# Crystals of space group Cmc2_1: volume per atom, density and band gap

The table listed the volume per atom, density and band gap of 11 crystals of space group Cmc2_1, calculated with r2SCAN+rVV10 in the unnamed plane-wave code. Unlike the other columns, the mean atomic mass was derived from the formula rather than calculated.

```
crystal     volume per atom (Å³)  mean atomic mass (u)  density (g/cm³)  band gap (eV)
MoP2                        14.7                 52.63             5.96            0.0
Hf3CoNiSi3                  14.9                 92.17            10.27            0.0
Cu2GeSe2S                   20.1                 64.95             5.36            0.3
ScInTe3                     33.0                108.52             5.46            0.7
AlIn2N3                     13.6                 49.77             6.10            0.9
Cu2SiS3                     17.2                 41.89             4.03            1.5
Ga3AsN2                     14.3                 52.02             6.06            1.8
GaInSeS2                    23.3                 65.53             4.66            1.9
TaAlO4                      11.7                 45.32             6.41            3.8
BaZnF4                      14.5                 46.45             5.32            5.4
Li2SiO3                      9.6                 14.99             2.58            6.0
```

The crystals with the higher mean atomic mass generally had the smaller band gap. The tendency did not hold for GaInSeS2 and AlIn2N3. With a higher mean atomic mass (65.53 u against 49.77 u), GaInSeS2 nevertheless had the larger band gap of the two (1.9 eV against 0.9 eV).